For 16 crystals of space group P422, the table gives the lattice parameter a and bulk modulus as calculated with PET-OMat-S in UPET.

```
crystal,a (Å),bulk modulus (GPa)
ZrHfGe2O8,5.161,219.90
TaWS8,5.510,63.74
ZrWS8,5.530,62.78
Al8CoCu2Rh,5.923,97.30
TaVSe8,5.938,47.57
ZrWSe8,5.990,50.16
TaNbSe8,6.019,50.69
Ta8Ni3Pt,6.269,212.85
Nb8GaNi2Si,6.273,176.76
Nb8Ni2SiSb,6.274,172.09
Ta8NiPt3,6.357,223.69
ZrWTe8,6.632,24.82
Hf8AlGe3,6.659,127.38
Mn2In8CuAu,6.755,70.79
In8Ni2AgAu,6.756,65.60
NiPtRh2Pb8,6.911,69.74
```

In this table, lattice parameter a and bulk modulus show no clear relation.